**Computed density of states near the Fermi level, work function and surface energy of films that contain boron**

Below are the density of states near the Fermi level, work function and surface energy of 13 films that contain boron. These were computed, not measured. We used r2SCAN as run in VASP.

| crystal | crystal structure | film | DOS within 0.2 eV of the Fermi level (states/eV per atom) | work function (eV) | surface energy (J/m²) |
|---|---|---|---|---|---|
| SrHfB2C2(11-20) | P-3m1 | 5.9 Å | 0.341 | 2.347 | 1.07 |
| NbB2(10-11) | P6/mmm | 8.3 Å | 0.233 | 4.250 | 1.84 |
| ThRu2B2(001) | Fddd | 5.0 Å | 0.279 | 3.133 | 2.21 |
| ThB6(311) | Pm-3m | 6.2 Å | 0.281 | 4.289 | 2.23 |
| ThWB4(010) | Cmmm | 9.6 Å | 0.366 | 3.118 | 2.32 |
| Lu2AlGaB8(010) | Amm2 | 9.2 Å | 0.328 | 4.213 | 2.83 |
| Ni2B(100) | I4/mcm | 7.4 Å | 0.662 | 4.371 | 2.93 |
| ZrBeB(11-20) | P-6m2 | 6.8 Å | 0.547 | 3.568 | 3.00 |
| ZrCoBC(100) | P4/nmm | 8.4 Å | 0.457 | 4.310 | 3.01 |
| AlRe2B2(110) | Cmmm | 5.9 Å | 0.650 | 4.834 | 3.04 |
| MoB(001) | Cmcm | 10.7 Å | 0.589 | 4.248 | 3.57 |
| TiNbB2(010) | Amm2 | 4.9 Å | 0.916 | 3.956 | 3.74 |
| HfB2(11-20) | P6/mmm | 7.8 Å | 0.399 | 4.295 | 3.76 |

- The density of states near the Fermi level was highest for TiNbB2(010) (0.916 states/eV per atom) and lowest for NbB2(10-11) (0.233 states/eV per atom).
- A higher density of states near the Fermi level generally went with a higher surface energy. This was a tendency, not a strict rule.
- An exception appeared with Ni2B(100). Its density of states near the Fermi level of 0.662 states/eV per atom exceeded the 0.399 states/eV per atom of HfB2(11-20). Its surface energy of 2.93 J/m² was nonetheless lower than that of HfB2(11-20), which was 3.76 J/m².
- The 3 crystals that contain thorium had a mean density of states near the Fermi level of 0.309 states/eV per atom. The others averaged 0.512 states/eV per atom.